## Gap between filled and empty levels and change in volume per atom computed for point defects in crystals that contain oxygen

For 11 point defects in crystals that contain oxygen, the gap between filled and empty levels and change in volume per atom were calculated with r2SCAN+rVV10 in the unnamed code and collected in the table below.

```
crystal,crystal structure,defect,gap between filled and empty levels (eV),change in volume (%)
LiNbO3,R-3,"Ni-doped, cell of 40 atoms",0.0,-0.55
Ta2O5,Pmmn,12.5% Sb,2.7,-0.31
LaYAl2O6,R32,"Pb-doped, cell of 40 atoms",0.5,5.91
Sc2Ge2O7,C2/m,"S-doped, cell of 33 atoms",4.2,1.30
BaNiO2,Cmcm,25% Al,0.0,0.70
BaCaTi2O6,Amm2,"Pb-doped, cell of 40 atoms",2.6,-1.54
BaO2,I4/mmm,"B-doped, cell of 24 atoms",0.0,3.56
SrBi2O4,C2/m,"P-doped, cell of 28 atoms",0.8,10.66
LiLa2FeO6,R-3,"Ca-doped, cell of 40 atoms",0.0,-0.66
Ti3Pb2O8,C2/m,"Sb-doped, cell of 26 atoms",0.2,0.52
TiNiO3,R-3,"Nb-doped, cell of 40 atoms",0.0,1.17
```

Sorting the crystals by change in volume per atom left their values of gap between filled and empty levels without any clear pattern. Of the crystals listed, P-doped SrBi2O4 had the largest change in volume per atom, 10.66 %, and Pb-doped BaCaTi2O6 had the smallest change in volume per atom, -1.54 %.